**Poisson's ratio, elastic constant C11, band gap and transverse speed of sound for a set of crystals that contain oxygen**

Calculations with LDA in the unnamed plane-wave code gave the Poisson's ratio, elastic constant C11, band gap and transverse speed of sound of 8 crystals that contain oxygen, which are listed here.

```
crystal     structure  Poisson's ratio  C11 (GPa)  band gap (eV)  transverse speed of sound (km/s)
Li8GeO6        P6_3cm            0.229      160.3            3.9                             4.530
Ba2TiRuO6      P4/mmm            0.257      349.0            0.0                             4.074
LiCoO2           R-3m            0.263      395.1            1.0                             4.267
ReMoO6         P4/mmm            0.283      421.5            0.0                             4.656
OsO3        ReO3 type            0.291      672.3            0.0                             4.096
TiRuPb2O6      P4/mmm            0.316      318.6            0.0                             3.101
CaMoO4         I4_1/a            0.323      165.3            3.4                             2.896
NaTaNbCuO6         R3            0.363      313.7            0.9                             2.942
```

In most cases, a larger band gap goes with a lower elastic constant C11. The tendency does not hold for LiCoO2 and TiRuPb2O6. The band gap of LiCoO2 is larger, 1.0 eV against 0.0 eV, but its elastic constant C11, 395.1 GPa, is higher than that of TiRuPb2O6, 318.6 GPa.